The table lists the calculated band gaps of 18 crystals that contain cadmium, obtained with PBE in GPAW. Structural relaxation preceded the calculations and was done with r2SCAN. The mean atomic mass follows directly from the composition and is not a result of the calculations.

```
crystal             structure  band gap (eV)  mean atomic mass (u)
CdHg3Te2S2               Cmm2           0.00                   129
NbCd                     Pmma           0.00                   103
MgCd3O4                 Pm-3m           0.00                    53
ZnCd3Te4                Pm-3m           0.00                   114
Cd2Pb2Te3Se              Pmmm           0.00                   138
HgCdTe2                P4/mmm           0.00                   142
HfCdO3       cubic perovskite           0.00                    68
Cd2TeSe                   R3m           0.24                   108
Cd4Se3S                 P-43m           0.65                    90
ZnCdTe2                   R3m           0.75                   108
Zn3Cd2HgS6               P3m1           0.83                    68
MgCd2Se3               Cmc2_1           1.20                    81
Cd2Sn3O8                 C2/m           1.24                    55
Mg2Zn3CdO6                 Cm           1.24                    38
MgCdTe2                  P3m1           1.31                    98
Ga2CdS4                   I-4           2.26                    54
CdSiGeSnO7                 P1           2.44                    40
CdSi2SnO7                  C2           2.92                    36
```

The mean atomic mass of MgCd3O4 (53 u) is close to that of Ga2CdS4 (54 u), while the band gap is 0.00 eV and 2.26 eV respectively. Crystals with a higher mean atomic mass generally have a smaller band gap.

The tendency does not hold for MgCdTe2 and MgCd3O4: the mean atomic mass of MgCdTe2 is higher (98 u against 53 u), while its band gap is larger (1.31 eV against 0.00 eV). The mean band gap is 2.20 eV for the 3 crystals that contain tin and 0.57 eV for the remainder.